### Computed elastic constant C11 and mean nearest-neighbour distance across crystals of four elements

This table summarizes elastic constant C11 and mean nearest-neighbour distance of 20 crystals of four elements, as computed at the SevenNet-0 level with SevenNet 0.13.0. No calculation enters the mean atomic mass, which is fixed by the formula.

```
crystal              mean atomic mass (u)  C11 (GPa)  mean nearest-neighbour distance (Å)
Al2In4Sb5P (P3m1)                    96.1       55.4                                 2.72
GaIn2Cu3Se6 (P-4m2)                  80.3       80.6                                 2.48
Rb2Al2Bi2O7 (P-3m1)                  58.1       95.2                                 2.03
CaYAsS (P4/mmm)                      59.0      104.5                                 2.87
CuSbSO (R3m)                         58.3      132.2                                 2.24
Gd2GaAu2As (P-6m2)                  142.2      155.9                                 2.81
MnFeNiPd (P4mm)                      69.0      169.9                                 2.48
HfNiRuSi2 (I-4m2)                    78.9      201.8                                 2.45
ZrPtRuSi2 (I-4m2)                    88.7      217.0                                 2.49
Ba2NbBiO6 (P4/mmm)                   67.3      219.7                                 2.28
Ti2MnSnO6 (R3)                       36.5      223.4                                 1.98
Zn2AlIn3O8 (R-3m)                    45.0      224.9                                 2.03
GaIn2BiO6 (R3)                       60.4      230.8                                 2.10
LiGaSn2O6 (R3)                       41.0      235.4                                 2.03
Ca2IrSnO6 (P4/mmm)                   48.7      236.4                                 2.16
Co6PdPtSi8 (R3)                      55.0      272.8                                 2.34
LaYNi2O6 (P4/mmm)                    44.1      317.3                                 2.06
LaYCr2O6 (P4/mmm)                    42.8      322.2                                 2.10
HfZn2GeO6 (R3)                       47.8      334.2                                 1.96
ZrAlMo4N6 (P-3m1)                    48.8      442.5                                 2.16
```

The highest elastic constant C11 in the table belongs to ZrAlMo4N6 (442.5 GPa), the lowest to Al2In4Sb5P (55.4 GPa). Crystals with a higher mean atomic mass tend to have a lower elastic constant C11. For ZrAlMo4N6 and Ti2MnSnO6, the trend is reversed: 48.8 u against 36.5 u in mean atomic mass, but 442.5 GPa against 223.4 GPa in elastic constant C11, so the elastic constant C11 of ZrAlMo4N6 is higher. A further exception is ZrPtRuSi2: its mean atomic mass of 88.7 u is higher than the 58.1 u of Rb2Al2Bi2O7, yet its elastic constant C11 of 217.0 GPa is higher than that of Rb2Al2Bi2O7 (95.2 GPa). The mean atomic mass barely separates Ca2IrSnO6 (48.7 u) from ZrAlMo4N6 (48.8 u), whereas the elastic constant C11 does (236.4 GPa versus 442.5 GPa). These results do not establish that every crystal listed can be made, and some are known only from calculations.